# Results for nitrogen interstitials: defect formation energy and maximum shift of a host atom

Listed below are 9 nitrogen interstitials together with their defect formation energy and maximum shift of a host atom, as calculated with SevenNet-0+D3(BJ) using SevenNet 0.13.0.

| crystal | crystal structure | defect | defect formation energy (eV) | max. shift of a host atom (Å) |
|---|---|---|---|---|
| YSc3AlN5 | R3m | N interstitial, cell of 31 atoms | 1.656 | 0.578 |
| YSc2In3N6 | P3m1 | N interstitial, cell of 37 atoms | 1.792 | 0.570 |
| Hf3N4 | I-43d | N interstitial, cell of 29 atoms | 2.938 | 0.502 |
| Al2GaBN4 | Aem2 | N interstitial, cell of 33 atoms | 3.154 | 0.596 |
| Si4SeN4O | Cm | N interstitial, cell of 31 atoms | 3.376 | 0.579 |
| AlN | wurtzite | N interstitial, cell of 37 atoms | 3.494 | 0.600 |
| Si2GeN4 | P2_1/m | N interstitial, cell of 29 atoms | 3.657 | 0.867 |
| Si3N4 | I-43d | N interstitial, cell of 29 atoms | 4.359 | 0.684 |
| Li2HfF6 | P-31m | N interstitial, cell of 28 atoms | 6.233 | 0.887 |

The maximum shift of a host atom ranges from 0.502 Å for the N interstitial in Hf3N4 to 0.887 Å for the N interstitial in Li2HfF6. A crystal with a higher defect formation energy usually also has a larger maximum shift of a host atom, with some exceptions. The trend does not hold for the N interstitial in Hf3N4 and the N interstitial in YSc3AlN5. Although the defect formation energy of the N interstitial in Hf3N4 is higher, at 2.938 eV compared with 1.656 eV, its maximum shift of a host atom is smaller: 0.502 Å against 0.578 Å. The defects are neutral, and their energies refer to atoms exchanged with the pure elements.